### Crystals of space group Fm-3m that contain bromine: density, lattice parameter a and formation energy

Calculated density, lattice parameter a and formation energy for 7 crystals of space group Fm-3m that contain bromine follow. Method: r2SCAN, program: the unnamed code. Atomic masses were taken from the formulas. They are not calculation output.

```
crystal     density (g/cm³)  mean atomic mass (u)   a (Å)  formation energy (eV/atom)
Cs2LiLaBr6            4.080                  89.1  11.320                      -2.226
Cs2WBr6               4.939                 103.2  10.771                      -1.352
K3MoBr6               3.195                  69.3  11.292                      -1.562
Cs2GePbBr6            4.512                 102.5  11.470                      -1.463
Cs2ZrBr6              4.182                  92.9  10.993                      -2.050
Cs2AlCuBr6            4.725                  83.6  10.552                      -1.484
Cs2InAgBr6            4.744                  96.8  11.066                      -1.486
```

Cs2WBr6 has the highest formation energy, -1.352 eV/atom. Cs2LiLaBr6 has the lowest, -2.226 eV/atom. The table shows a tendency for density to follow formation energy. Crystals with a higher formation energy mostly have a higher density. An exception: Cs2GePbBr6 has a higher formation energy than Cs2InAgBr6 (-1.463 eV/atom, -1.486 eV/atom), while its density of 4.512 g/cm³ is lower than the 4.744 g/cm³ of Cs2InAgBr6.